**Calculated volume per atom and bulk modulus for crystals that contain fluorine**

Below are calculated volume per atom and bulk modulus for 9 crystals that contain fluorine. Method: vdW-DF-C09, program: SIESTA.

| crystal | structure | volume per atom (Å³) | bulk modulus (GPa) |
|---|---|---|---|
| Cs2BrF | P4/mbm | 32.3 | 22 |
| Cs2ClF | P4/mbm | 29.4 | 24 |
| YH2F | P4/mmm | 19.3 | 48 |
| CaSiF6 | Fm-3m | 15.3 | 69 |
| CsKMg2F6 | Fm-3m | 13.9 | 78 |
| KNaZn2F6 | Fm-3m | 13.1 | 82 |
| SnNF | half-Heusler | 12.4 | 140 |
| HfNF | half-Heusler | 11.3 | 207 |
| ZrNF | half-Heusler | 11.5 | 213 |

Crystals with a larger volume per atom mostly have a lower bulk modulus, though not in every case. ZrNF and HfNF go against this. ZrNF has the larger volume per atom of the two (11.5 Å³ against 11.3 Å³), yet its bulk modulus is higher: 213 GPa against 207 GPa. Cs2BrF has the largest volume per atom in the table at 32.3 Å³, and HfNF the smallest at 11.3 Å³.